Density of states near the Fermi level and maximum atomic spin moment of point defects in crystals that contain cobalt

For 11 point defects in crystals that contain cobalt, the table gives the density of states near the Fermi level and maximum atomic spin moment as obtained from optB88-vdW calculations carried out with SIESTA. The crystal structures used here had been relaxed beforehand with PBEsol.

```
crystal	crystal structure	defect	DOS within 0.4 eV of the Fermi level (states/eV per atom)	max. spin moment of an atom (μB)
Al2CoCu	P4/mmm	Cd-doped, cell of 32 atoms	0.45	0.00
Al4Co3Ir	P4/mmm	16.7% Mn	0.52	0.51
CdCoAs	P4/nmm	As interstitial, cell of 25 atoms	0.60	0.08
Al2CoNi	P2/m	Pd-doped, cell of 32 atoms	0.73	0.54
CoCu2Pt3	P3m1	8.33% Ir	0.77	1.81
Fe2Co3Ni3	P-4m2	16.7% Li	0.92	2.61
AlCo	R-3m	Fe-doped, cell of 32 atoms	0.94	2.02
Co	hcp	6.25% Pt	1.00	1.59
Co3Cu3Pt2	P-4m2	12.5% Ag	1.01	1.68
Fe3Co2Ni	P4/mmm	Co-on-Ni antisite, cell of 24 atoms	1.01	2.74
Co7Ir3	P3m1	14.3% Ni	1.17	1.63
```

If the crystals are compared in pairs, the one with the higher density of states near the Fermi level mostly has the larger maximum atomic spin moment too. Co7Ir3 with 14.3% Ni and Fe2Co3Ni3 with 16.7% Li show that the rule can fail. The density of states near the Fermi level is higher for Co7Ir3 with 14.3% Ni (1.17 states/eV per atom) than for Fe2Co3Ni3 with 16.7% Li (0.92 states/eV per atom), whereas the maximum atomic spin moment is smaller for Co7Ir3 with 14.3% Ni (1.63 μB) than for Fe2Co3Ni3 with 16.7% Li (2.61 μB). A further exception is found for Co with 6.25% Pt and CoCu2Pt3 with 8.33% Ir. The density of states near the Fermi level of Co with 6.25% Pt is higher (1.00 states/eV per atom against 0.77 states/eV per atom), yet its maximum atomic spin moment is smaller (1.59 μB against 1.81 μB). Although the density of states near the Fermi level is almost equal for Co with 6.25% Pt (1.00 states/eV per atom) and the Co-on-Ni antisite in Fe3Co2Ni (1.01 states/eV per atom), the maximum atomic spin moment differs markedly, 1.59 μB against 2.74 μB.